Below are distance to the site's neighbours, change in volume per atom and substitution energy of 6 point defects in crystals that contain ruthenium. All values were calculated with PBE in CP2K 2026.2.

| crystal | crystal structure | defect | mean distance to neighbours (Å) | change in volume (%) | substitution energy (eV) |
|---|---|---|---|---|---|
| RuO2 | P4_2/mnm | Al-doped, cell of 24 atoms | 1.9247 | −1.67 | −4.22 |
| RuBiO3 | R3c | Cd-doped, cell of 30 atoms | 2.5314 | −0.56 | −0.39 |
| PdRuSi4 | R-3m | Ga-doped, cell of 24 atoms | 2.7343 | 0.92 | 0.07 |
| RuTe2 | Pa-3 | Bi-doped, cell of 24 atoms | 2.8046 | 0.80 | 1.13 |
| RuAs2 | Pnnm | Sn-doped, cell of 24 atoms | 2.6519 | 2.00 | 1.27 |
| Al2Ru | Fddd | Cd-doped, cell of 24 atoms | 2.7401 | 2.06 | 2.45 |

Change in volume per atom tends to be larger where substitution energy is higher. Compare Bi-doped RuTe2 and Ga-doped PdRuSi4. Bi-doped RuTe2 has a higher substitution energy (1.13 eV vs 0.07 eV), but its change in volume per atom is smaller: 0.80 % vs 0.92 %. Cd-doped Al2Ru has the highest substitution energy at 2.45 eV. Al-doped RuO2 has the lowest substitution energy at −4.22 eV.